Young's modulus and elastic constant C44 for a set of crystals of space group Fm-3m

Listed here are the Young's modulus and elastic constant C44 of 11 crystals of space group Fm-3m. All values were obtained from SevenNet-l3i5 calculations run in SevenNet.

| crystal | Young's modulus (GPa) | C44 (GPa) |
|---|---|---|
| TiIr7 | 341.5 | 181.76 |
| CaTi2GeO6 | 245.7 | 83.63 |
| Ca2TiMnO6 | 229.5 | 87.58 |
| NbW3 | 202.5 | 80.49 |
| Ba2ScTiO6 | 183.6 | 69.67 |
| Ba2ScHfO6 | 175.8 | 62.06 |
| Ba2ScZrO6 | 166.3 | 56.98 |
| TiPd7 | 158.8 | 85.82 |
| La2TiZnO6 | 145.6 | 50.58 |
| HfTiCl6 | 52.9 | 11.37 |
| Y6Al2C | 48.8 | 22.28 |

Where a crystal has a higher elastic constant C44 than another, its Young's modulus is in most cases higher as well. An exception is found for TiPd7 and Ba2ScTiO6: TiPd7 has the higher elastic constant C44 of the two (85.82 GPa against 69.67 GPa), yet its Young's modulus is lower (158.8 GPa against 183.6 GPa). The highest Young's modulus in the table is found for TiIr7 (341.5 GPa), and the lowest Young's modulus for Y6Al2C (48.8 GPa).